The work function, mean nearest-neighbour distance and surface energy of films that contain silicon

The table brings together 10 films that contain silicon and their work function, mean nearest-neighbour distance and surface energy, every figure the result of a calculation with PBEsol, run in the unnamed plane-wave code.

```
crystal	crystal structure	film	work function (eV)	mean nearest-neighbour distance (Å)	surface energy (J/m²)
Pt2Si(10-10)	P-62m	11.2 Å	5.2	2.40	1.75
Si2GeSnC2(100)	I-4m2	5.2 Å	5.0	2.01	1.48
NiSi(100)	Pnma	10.2 Å	4.9	2.26	2.44
Pt2SiGe(010)	P2_1/m	3.6 Å	4.8	2.42	1.14
CoPdSi2(001)	P2_1	9.2 Å	4.8	2.33	1.51
NbSiAs(100)	P4/nmm	5.2 Å	4.6	2.57	2.19
TiTaSi4(110)	F222	8.3 Å	4.3	2.51	2.71
Ti2SiGe(010)	P2_1/m	9.1 Å	4.0	2.48	1.90
Nb2VSi6(001)	C222	19.5 Å	3.9	2.52	2.42
BaSi2(001)	P4_332	8.3 Å	3.4	2.64	0.83
```

Of all the crystals here, Pt2Si(10-10) has the largest work function, at 5.2 eV, and BaSi2(001) the smallest work function, at 3.4 eV. As a loose trend, the mean nearest-neighbour distance is smaller in those crystals whose work function is larger. The comparison of Pt2Si(10-10) with NiSi(100) goes against the trend. With 5.2 eV to 4.9 eV, Pt2Si(10-10) has the larger work function, but with 2.40 Å to 2.26 Å, its mean nearest-neighbour distance is the larger of the two.